## Minimum optical phonon frequency, elastic constant C33, elastic constant C12 and maximum zone-centre phonon frequency without LO shift of crystals of space group I4/mmm

The following table collects calculated minimum optical phonon frequency, elastic constant C33, elastic constant C12 and maximum zone-centre phonon frequency without LO shift for 7 crystals of space group I4/mmm. We obtain them with SevenNet-l3i5 in SevenNet.

```
crystal     min. optical phonon at Γ (cm⁻¹)  C33 (GPa)  C12 (GPa)  max. phonon at Γ, no LO shift (cm⁻¹)
AlNi2Se2                                -49      90.72         47                                   224
Ta3NbAl4                                 83     210.89        165                                   321
ZrMo2Si2                                102     385.01        166                                   496
Ca5Te4O                                -192      64.55         29                                   442
Al4CoNi2Pt                               79     179.27        156                                   362
Pd2BC2                                   29     253.25        181                                  1331
NaLi2F3                                  56      99.07         32                                   463
```

When we move to crystals whose minimum optical phonon frequency is higher, the elastic constant C33 mostly becomes higher too. Al4CoNi2Pt runs against this tendency: its minimum optical phonon frequency is higher than that of Pd2BC2 (79 cm⁻¹ against 29 cm⁻¹), yet its elastic constant C33 is lower (179.27 GPa against 253.25 GPa). The minimum optical phonon frequency ranges from -192 cm⁻¹ for Ca5Te4O to 102 cm⁻¹ for ZrMo2Si2. In this table, a negative phonon frequency stands for an imaginary frequency. An imaginary frequency means that the structure is not stable in this form.